Results for crystals that contain calcium: band gaps

We calculate band gaps for 9 crystals that contain calcium with PBEsol, running GPAW, and list the results below. We take structures that were relaxed beforehand with PBE, not with the method of these calculations. The mean atomic mass is not a calculated result. It follows directly from the formula. Band gaps from PBEsol are usually smaller than measured ones.

| crystal | band gap (eV) | mean atomic mass (u) |
|---|---|---|
| Ca4Au2PbBi (R-3m) | 0.0 | 121 |
| CaCO3 (Ama2) | 4.5 | 20 |
| CaLiF3 (Cmcm) | 6.5 | 21 |
| CaF2 (fluorite) | 6.9 | 26 |
| CaFe4HgO8 (R3m) | 0.0 | 42 |
| Ca2TiSnO6 (Pmm2) | 2.6 | 34 |
| CaSnB2O6 (R-3) | 3.6 | 28 |
| CaPb3 (Cu3Au type) | 0.0 | 165 |
| CaAl4PbSe8 (P422) | 2.4 | 70 |

The mean atomic mass and the band gap tend to move in opposite directions: a higher mean atomic mass usually comes with a smaller band gap. Not every pair follows the pattern. For CaF2 and CaCO3, the mean atomic masses are 26 u and 20 u, so CaF2 has the higher mean atomic mass, yet the band gaps are 6.9 eV and 4.5 eV, and the band gap of CaF2 is the larger one.